Using FLEUR MaX-R8.1 and LDA, we obtained the Fermi velocities of 9 crystals that contain germanium, listed in the table that follows. The geometries used throughout were relaxed beforehand with r2SCAN, a different method from the one used for the properties. The mean atomic mass listed alongside is simply derived from each formula.

| crystal | mean Fermi velocity (×10⁵ m/s) | mean atomic mass (u) |
|---|---|---|
| CuGePF (P4/mmm) | 11.314 | 46.5 |
| MnCoPtGe (F-43m) | 2.520 | 95.4 |
| MnCoIrGe (F-43m) | 4.702 | 94.7 |
| SiGeSn2 (R3m) | 5.074 | 84.5 |
| PtGe (NiAs type) | 7.436 | 133.9 |
| TaGe (rock salt) | 5.789 | 126.8 |
| GeSnPb2 (P-4m2) | 6.600 | 151.4 |
| NbGe2 (I4/mmm) | 6.754 | 79.4 |
| CoNiSiGe (Pmm2) | 3.243 | 54.6 |

The Fermi velocity is highest for CuGePF (11.314 ×10⁵ m/s) and lowest for MnCoPtGe (2.520 ×10⁵ m/s). The Fermi velocity and the mean atomic mass vary largely independently of each other across the table.